**Crystals of space group C2/m that contain nitrogen: band gap, formation energy and volume per atom**

For 9 crystals of space group C2/m that contain nitrogen, the table gives band gap, formation energy and volume per atom as calculated with r2SCAN in the unnamed plane-wave code. The mean atomic mass is not a result of the calculations but follows directly from the formula.

| crystal | band gap (eV) | formation energy (eV/atom) | mean atomic mass (u) | volume per atom (Å³) |
|---|---|---|---|---|
| Sc2AlN3 | 0.9 | −1.812 | 26.5 | 10.474 |
| Sc6C5N | 0.0 | −0.632 | 28.6 | 12.555 |
| Sc3GaN4 | 0.9 | −1.645 | 32.6 | 10.954 |
| Zr2N2O | 2.2 | −2.352 | 45.3 | 12.173 |
| Nb2VN3 | 0.0 | −1.130 | 46.5 | 10.085 |
| Zr3TiNb2N6 | 0.0 | −1.647 | 49.3 | 11.224 |
| Zr3CN2 | 0.0 | −1.699 | 52.3 | 12.392 |
| HfNb2N3 | 0.0 | −1.395 | 67.7 | 11.070 |
| Ta2Nb3N5 | 0.0 | −1.111 | 71.1 | 10.767 |

With 12.555 Å³, Sc6C5N has the largest volume per atom in the table, while Nb2VN3 has the smallest, 10.085 Å³. Comparing the volume per atom with the band gap row by row gives no clear pattern.